For 16 crystals that contain tin, we compute the mean nearest-neighbour distance, density of states near the Fermi level, net spin moment per atom and formation energy with r2SCAN, using the unnamed code, and collect the results in the table below.

```
crystal             mean nearest-neighbour distance (Å)  DOS within 0.2 eV of the Fermi level (states/eV per atom)  net moment per atom (μB)  formation energy (eV/atom)
Cr3Fe3Sn2 (P-6m2)                                2.4617                                                       0.45                       1.0                       0.317
Fe3Mo3Sn2 (P-6m2)                                2.6193                                                       0.40                       1.0                       0.175
Co3Au3Sn2 (R-3m)                                 2.6231                                                       0.53                       0.6                       0.168
Fe2CoSn (F-43m)                                  2.5860                                                       0.82                       1.6                       0.062
V3Fe3Sn2 (P-6m2)                                 2.5469                                                       0.73                       0.8                       0.032
Fe2RuSn (F-43m)                                  2.6475                                                       0.66                       1.4                       0.030
Fe2IrSn (F-43m)                                  2.6649                                                       0.58                       1.4                      -0.043
Mn3Ge2Sn (P6/mmm)                                2.5412                                                       0.42                       1.1                      -0.077
Fe2PtSn (F-43m)                                  2.6912                                                       0.40                       1.4                      -0.116
CaCoNiSn2 (I-4m2)                                2.6829                                                       0.50                       0.3                      -0.258
Ti3Sn (Fm-3m)                                    2.8565                                                       0.53                       0.5                      -0.269
MnCuAgSnSe4 (I-4)                                2.4760                                                       0.04                       0.6                      -0.473
Ru2SnPbO6 (P4/mmm)                               2.1345                                                       0.30                       0.4                      -1.019
VSnO2 (R-3m)                                     2.1064                                                       0.32                       0.5                      -1.875
MoSnO4 (Cmmm)                                    2.0336                                                       0.26                       0.3                      -1.893
Ba2RuSnO6 (Fm-3m)                                2.1946                                                       0.47                       0.2                      -2.187
```

Of all the crystals here, Fe2CoSn shows the largest net spin moment per atom, at 1.6 μB, while Ba2RuSnO6 shows the smallest net spin moment per atom, at 0.2 μB. Most crystals follow one pattern here: the higher the formation energy, the larger the net spin moment per atom.

Compared with Fe2PtSn, Co3Au3Sn2 goes against the trend. It has a higher formation energy, 0.168 eV/atom instead of -0.116 eV/atom, and still its net spin moment per atom of 0.6 μB is smaller than the 1.4 μB of Fe2PtSn. Cr3Fe3Sn2 and Fe2RuSn also break the trend. The formation energy of Cr3Fe3Sn2 is higher (0.317 eV/atom versus 0.030 eV/atom), yet Cr3Fe3Sn2 has a smaller net spin moment per atom, 1.0 μB against 1.4 μB. If we split the table, the 7 crystals that contain iron reach a mean net spin moment per atom of 1.2 μB, and the rest reach 0.5 μB.